Below are 6 crystals that contain zirconium. For each, the volume per atom, density and formation energy are given. The values come from PBEsol calculations in GPAW 26.7.0.

| crystal | volume per atom (Å³) | density (g/cm³) | formation energy (eV/atom) |
|---|---|---|---|
| ZrPtGe2 (Pmc2_1) | 17.5 | 10.22 | -0.56 |
| Zr3Fe6Sn2C (P-3m1) | 13.5 | 8.78 | 0.10 |
| MgZrGaRu (F-43m) | 16.6 | 7.16 | -0.32 |
| Zr2HfTiSi4 (P2_1) | 16.5 | 6.55 | -0.93 |
| Zr3TiO8 (Pmm2) | 10.7 | 5.79 | -3.37 |
| ZrS2 (fluorite) | 19.7 | 4.36 | -1.37 |

The highest density belongs to ZrPtGe2, at 10.22 g/cm³. The lowest density belongs to ZrS2, at 4.36 g/cm³. There is a positive tendency. Where the formation energy is higher, the density is mostly higher too. An exception: Zr3Fe6Sn2C has a higher formation energy than ZrPtGe2 (0.10 eV/atom against -0.56 eV/atom). Its density is lower all the same (8.78 g/cm³ against 10.22 g/cm³).